On the density of states near the Fermi level and substitution energy of aluminium-doped crystals that contain carbon

The following table gathers calculated density of states near the Fermi level and substitution energy for 7 aluminium-doped crystals that contain carbon. The calculations were performed in VASP at the PBE level.

```
crystal    crystal structure                      defect  DOS within 0.4 eV of the Fermi level (states/eV per atom)  substitution energy (eV)
Si5GeSnC5               P3m1  Al-doped, cell of 48 atoms                                                       0.10                      -0.5
HfC                 P6_3/mmc  Al-doped, cell of 32 atoms                                                       0.13                       2.9
Si3C                    P3m1  Al-doped, cell of 32 atoms                                                       0.14                       1.4
SiGe4C                  P3m1  Al-doped, cell of 24 atoms                                                       0.15                       0.4
Si5Ge3C2                 R3m  Al-doped, cell of 30 atoms                                                       0.16                       0.3
TaSiC2                   R3m  Al-doped, cell of 28 atoms                                                       0.33                      -0.4
MoSiC2                  P3m1  Al-doped, cell of 32 atoms                                                       0.42                       0.6
```

As far as these crystals are concerned, the density of states near the Fermi level and the substitution energy seem to vary independently. The 3 crystals that contain germanium have a mean density of states near the Fermi level of 0.14 states/eV per atom, the remainder one of 0.26 states/eV per atom.

Each defect is treated as neutral, with its energy referred to the pure elements as the source or sink of atoms.